## The band gaps of crystals of space group Cm

Calculations with PW91 in VASP 6.6.1 gave the band gaps of 11 crystals of space group Cm. The table below shows the results. Before the calculations, all structures were relaxed with PBE. The mean atomic mass comes from the formula alone, not from the calculations.

| crystal | band gap (eV) | mean atomic mass (u) |
|---|---|---|
| AlInAsP | 1.0 | 61.92 |
| GaAlAs2 | 0.9 | 61.64 |
| InAlN2 | 1.4 | 42.45 |
| TaAlO4 | 3.6 | 45.32 |
| CdPb4Te2Se3 | 0.6 | 143.33 |
| ZrTa2CN2 | 0.0 | 82.19 |
| SnC | 0.0 | 65.36 |
| Al2AsP | 1.5 | 39.96 |
| Mg2ZnSi3N6 | 1.2 | 23.52 |
| AlGaSbAs | 0.4 | 73.35 |
| Ge7Sn | 0.0 | 78.39 |

The table shows a tendency. The higher the mean atomic mass, the smaller the band gap, in most cases. TaAlO4 and Mg2ZnSi3N6 are an exception. TaAlO4 has the higher mean atomic mass (45.32 u against 23.52 u). Yet its band gap is larger, at 3.6 eV against 1.2 eV. The table holds 6 crystals that contain aluminium. The mean band gap is 1.5 eV for these and 0.4 eV for the rest.